Calculated values of distance to the site's neighbours and change in volume per atom are given for 7 cadmium-doped crystals. All calculations were carried out in MACE 0.3.16 at the MACE-MPA-0 level.

| crystal | crystal structure | defect | mean distance to neighbours (Å) | change in volume (%) |
|---|---|---|---|---|
| Ga2HgS4 | I-4 | Cd-doped, cell of 35 atoms | 2.57 | -0.2 |
| Sc4InN5 | I4/mmm | Cd-doped, cell of 50 atoms | 2.38 | 0.5 |
| Nb2AlC | P6_3/mmc | Cd-doped, −0.75% biaxial strain in the (0001) plane, cell of 32 atoms | 3.01 | 0.9 |
| MgZn3Te4 | Pmm2 | Cd-doped, cell of 32 atoms | 2.85 | 1.3 |
| Mg2InCuS4 | I-42m | Cd-doped, cell of 32 atoms | 2.56 | 1.8 |
| KZnF3 | cubic perovskite | Cd-doped, cell of 40 atoms | 2.23 | 2.8 |
| CoTe2 | Pnnm | Cd-doped, cell of 24 atoms | 2.89 | 5.6 |

No tendency linking the distance to the site's neighbours to the change in volume per atom could be identified from these data. The smallest change in volume per atom was calculated for Cd-doped Ga2HgS4, -0.2 %, whereas Cd-doped CoTe2 reaches the largest change in volume per atom in the set, 5.6 %.